Tin vacancies: defect formation energy and density of states near the Fermi level

The rows hold 9 tin vacancies. Their defect formation energy and density of states near the Fermi level are calculated values, obtained with r2SCAN in VASP.

| crystal | crystal structure | defect | defect formation energy (eV) | DOS within 0.4 eV of the Fermi level (states/eV per atom) |
|---|---|---|---|---|
| Co3Sn2S2 | R-3m | Sn vacancy (6-fold site), cell of 27 atoms | 2.1 | 0.43 |
| WSnO4 | I4_1md | Sn vacancy, cell of 23 atoms | -0.3 | 0.37 |
| PtSn4 | Ccce | Sn vacancy, cell of 29 atoms | 0.8 | 0.36 |
| MgCu4Sn | F-43m | Sn vacancy, cell of 23 atoms | 2.1 | 0.31 |
| SiGeSn2 | P3m1 | Sn vacancy (next to 4 Sn), cell of 31 atoms | 1.1 | 0.24 |
| Si2Ge3Sn | P3m1 | Sn vacancy, cell of 23 atoms | 2.2 | 0.22 |
| SiGe7Sn2 | Cm | Sn vacancy (next to 4 Ge), cell of 29 atoms | 2.7 | 0.21 |
| Si2GeSn | P3m1 | Sn vacancy, cell of 35 atoms | 3.0 | 0.18 |
| Si2Ge7Sn | R3m | Sn vacancy, cell of 39 atoms | 2.2 | 0.16 |

Density of states near the Fermi level and defect formation energy run in opposite directions, as a rule. A higher density of states near the Fermi level mostly comes with a lower defect formation energy. The Sn vacancy in Co3Sn2S2 and the Sn vacancy in PtSn4 go against this. The Sn vacancy in Co3Sn2S2 has the higher density of states near the Fermi level (0.43 states/eV per atom against 0.36 states/eV per atom) but the higher defect formation energy (2.1 eV against 0.8 eV). No crystal in the table exceeds the Sn vacancy in Co3Sn2S2 in density of states near the Fermi level, at 0.43 states/eV per atom. None falls below the Sn vacancy in Si2Ge7Sn, at 0.16 states/eV per atom. The crystals that contain germanium, 5 of them, have a mean density of states near the Fermi level of 0.20 states/eV per atom. For those that do not, it is 0.37 states/eV per atom. The energies are for neutral defects, with atoms exchanged with the pure elements.